Crystals of space group Fmm2 that contain bromine: formation energy, lattice parameter c and lattice parameter b

This table gives the formation energy, lattice parameter c and lattice parameter b of 7 crystals of space group Fmm2 that contain bromine as calculated with r2SCAN in VASP 6.6.1.

```
crystal        formation energy (eV/atom)    c (Å)    b (Å)
Ag3SBr                            -0.2801   9.8998   9.7628
K2WBr3Cl3                         -1.3944  10.2234  10.3913
Cs2PtBr3F3                        -1.8181  10.4050  10.6950
Cs2AgAuBr5Cl                      -1.2158  10.6780  11.6424
Cs2AgAuBr3Cl3                     -1.2535  11.4299  10.7250
Cs2Tl2Br3Cl3                      -1.4752  11.4478  11.6722
Cs2Pb2Br5Cl                       -1.6464  11.6243  12.0042
```

In the lattice parameter c column, the top value is found for Cs2Pb2Br5Cl and the bottom value for Ag3SBr, 11.6243 Å and 9.8998 Å respectively. As a rule, where the lattice parameter b is larger, the lattice parameter c is larger too. The tendency does not hold for Cs2AgAuBr5Cl compared with Cs2AgAuBr3Cl3. With 11.6424 Å its lattice parameter b is larger than the 10.7250 Å of Cs2AgAuBr3Cl3, while its lattice parameter c of 10.6780 Å is smaller than 11.4299 Å.